Here 7 tellurium-doped crystals that contain oxygen are compared by their distance to the site's neighbours, gap between filled and empty levels and change in volume per atom, each value calculated with PBEsol as implemented in VASP 6.6.1.

\begin{tabular}{lrrrrr}
\hline
crystal & crystal structure & defect & mean distance to neighbours (Å) & gap between filled and empty levels (eV) & change in volume (\%) \\
\hline
Sr4As2O & I4/mmm & Te-doped, cell of 35 atoms & 3.46 & 0.000 & 0.949 \\
Li3ClO & Pm-3m & Te-doped, cell of 40 atoms & 2.78 & 0.000 & 3.089 \\
Al2O3 & R-3c & Te-doped, cell of 40 atoms & 2.28 & 0.503 & 4.264 \\
SrTiO3 & cubic perovskite & Te-doped, cell of 35 atoms & 2.10 & 0.881 & 3.959 \\
Ba2AgIO6 & Fm-3m & Te-doped, cell of 40 atoms & 1.95 & 0.000 & -0.946 \\
WO3 & P4/nmm & Te-doped, cell of 32 atoms & 1.91 & 0.983 & -0.812 \\
WPbO4 & P2\_13 & Te-doped, cell of 24 atoms & 1.84 & 2.483 & 0.607 \\
\hline
\end{tabular}

If the rows are compared pairwise, the one with the larger distance to the site's neighbours usually has the smaller gap between filled and empty levels. Te-doped Al2O3 runs against this trend. Its distance to the site's neighbours is larger than that of Te-doped Ba2AgIO6 (2.28 Å against 1.95 Å), yet its gap between filled and empty levels is larger (0.503 eV against 0.000 eV).